Computed mean nearest-neighbour distance, formation energy and density for crystals of space group I4mm

Below are 10 crystals of space group I4mm. The mean nearest-neighbour distance, formation energy and density shown for them are PBEsol results from VASP. One column is different. The mean atomic mass comes from the formula, not from the calculations.

| crystal | mean nearest-neighbour distance (Å) | formation energy (eV/atom) | mean atomic mass (u) | density (g/cm³) |
|---|---|---|---|---|
| IrWO5 | 1.85 | -1.2191 | 65.2 | 6.33 |
| ZrWO5 | 1.87 | -2.5635 | 50.7 | 4.31 |
| CaLaAlO4 | 2.04 | -3.3166 | 38.6 | 5.37 |
| ZrPtPb3O7 | 2.14 | -1.5166 | 85.0 | 9.81 |
| BaTiPbO4 | 2.15 | -2.5387 | 65.2 | 7.39 |
| Ba3HfGeO7 | 2.16 | -2.8988 | 64.6 | 7.37 |
| Hf2Ta3Nb2C7 | 2.22 | -0.7749 | 83.6 | 12.29 |
| TaVSe5 | 2.33 | -0.1677 | 89.5 | 4.11 |
| VW2Si3Ge3 | 2.59 | -0.2649 | 80.1 | 9.57 |
| Zn2InCd3Pt2 | 2.78 | -0.1626 | 121.6 | 11.56 |

Now compare the mean nearest-neighbour distance with the formation energy. Crystals whose mean nearest-neighbour distance is larger mostly have a higher formation energy too. This is a tendency, not a strict rule. Compare Ba3HfGeO7 with IrWO5. The mean nearest-neighbour distance is 2.16 Å for Ba3HfGeO7 and 1.85 Å for IrWO5. The formation energy is -2.8988 eV/atom for Ba3HfGeO7 and -1.2191 eV/atom for IrWO5. So here the trend breaks, since the formation energy of Ba3HfGeO7 is lower. In the table, Zn2InCd3Pt2 has the largest mean nearest-neighbour distance. That value is 2.78 Å. At the other end sits IrWO5, with 1.85 Å. The mean nearest-neighbour distance of ZrPtPb3O7 is 2.14 Å. That of Ba3HfGeO7 is 2.16 Å, nearly the same. But their formation energy values, -1.5166 eV/atom and -2.8988 eV/atom, are clearly apart.